Calculated with GLLB-SC in GPAW 26.7.0: band gaps for 10 crystals of 5 elements. All structures had been relaxed with PBE before these calculations. Mean atomic mass is taken from the formula alone.

\begin{tabular}{lrrr}
\hline
crystal & structure & mean atomic mass (u) & band gap (eV) \\
\hline
Ca2Cd2SbAsI2 & Fmm2 & 94.4 & 2.279 \\
CsRbSnBr2Cl4 & I-4m2 & 71.0 & 3.979 \\
BaTiSnPbO6 & P4\_2/mmc & 60.7 & 4.480 \\
Ba2SrZr2SnO9 & P3m1 & 53.8 & 7.013 \\
NaLi2TiCuSe4 & P-42m & 51.6 & 2.811 \\
NaLi3Ta2Nb2O12 & Cm & 39.2 & 6.054 \\
Be2TlBO3F2 & R32 & 35.5 & 7.925 \\
MgCdSiGeO6 & R3 & 33.3 & 5.035 \\
Li2MgPbP2O8 & P-3 & 31.1 & 8.070 \\
CsBe2BO3F2 & R32 & 27.5 & 10.675 \\
\hline
\end{tabular}

The largest band gap belongs to CsBe2BO3F2 (10.675 eV), the smallest band gap to Ca2Cd2SbAsI2 (2.279 eV). A larger band gap generally goes with a lower mean atomic mass here, though not in every case. One exception: the band gap of BaTiSnPbO6 is larger than that of NaLi2TiCuSe4, 4.480 eV against 2.811 eV, yet its mean atomic mass, 60.7 u, is higher than 51.6 u.